**Defect formation energy and density of states near the Fermi level of point defects in crystals that contain silicon: Calculated Values**

The defect formation energy and density of states near the Fermi level of 12 point defects in crystals that contain silicon were computed in VASP at the PBEsol level and are listed here.

```
crystal     crystal structure                                                       defect  defect formation energy (eV)  DOS within 0.4 eV of the Fermi level (states/eV per atom)
NbNiSi           half-Heusler                          Ni-on-Nb antisite, cell of 24 atoms                         0.029                                                      0.615
TiIrSi2                Pmc2_1                                 Ir vacancy, cell of 31 atoms                         1.592                                                      0.560
Ti2TaNbSi4               Pmmm                                 Ta vacancy, cell of 31 atoms                         1.895                                                      0.551
Co3NiSi8                 Cmmm  Ni-on-Si antisite (next to 2 Co and 2 Ni), cell of 24 atoms                         1.234                                                      0.416
Zr2SiC                 Pmc2_1                                 Si vacancy, cell of 31 atoms                         1.552                                                      0.396
NiPdSi2                Pmn2_1                          Si-on-Pd antisite, cell of 32 atoms                         2.635                                                      0.341
TiSi2                    Cmcm                          Si-on-Ti antisite, cell of 30 atoms                         2.383                                                      0.310
TiSiGeC                  P3m1                            Ge interstitial, cell of 37 atoms                         1.085                                                      0.219
Si2Ge3C                  Imm2                                  C vacancy, cell of 29 atoms                        -0.665                                                      0.207
Si2GeC                    R3m            Ge-on-Si antisite (next to 4 C), cell of 32 atoms                         0.821                                                      0.205
Si4GeC3                    Pm                          Si-on-Ge antisite, cell of 32 atoms                        -0.253                                                      0.134
Si6GeC5                  Pmm2             C-on-Si antisite (site 2 of 4), cell of 48 atoms                         2.259                                                      0.074
```

Sorting by the defect formation energy leaves the density of states near the Fermi level without a clear pattern. The Si-on-Pd antisite in NiPdSi2 has the highest defect formation energy, 2.635 eV, while the C vacancy in Si2Ge3C has the lowest, -0.665 eV.